### Poisson's ratio, formation energy, lattice parameter a and shear modulus of crystals with the rock-salt structure that contain arsenic

For 6 crystals with the rock-salt structure that contain arsenic, we calculate the Poisson's ratio, formation energy, lattice parameter a and shear modulus with PBEsol, running the calculations in VASP, and collect the results in the table below.

<table>
<tr><th>crystal</th><th>Poisson's ratio</th><th>formation energy (eV/atom)</th><th>a (Å)</th><th>shear modulus (GPa)</th></tr>
<tr><td>TaAs</td><td>0.38</td><td>-0.0068</td><td>5.2110</td><td>45.86</td></tr>
<tr><td>SnAs</td><td>0.29</td><td>-0.1024</td><td>5.7160</td><td>35.98</td></tr>
<tr><td>ZrAs</td><td>0.28</td><td>-1.1487</td><td>5.4085</td><td>67.11</td></tr>
<tr><td>TiAs</td><td>0.28</td><td>-0.8797</td><td>5.1258</td><td>67.60</td></tr>
<tr><td>GdAs</td><td>0.23</td><td>-1.5581</td><td>5.8053</td><td>51.36</td></tr>
<tr><td>YAs</td><td>0.23</td><td>-1.5853</td><td>5.7511</td><td>54.38</td></tr>
</table>

Where the Poisson's ratio is higher, the formation energy tends to be higher too. The highest formation energy belongs to TaAs (-0.0068 eV/atom) and the lowest to YAs (-1.5853 eV/atom).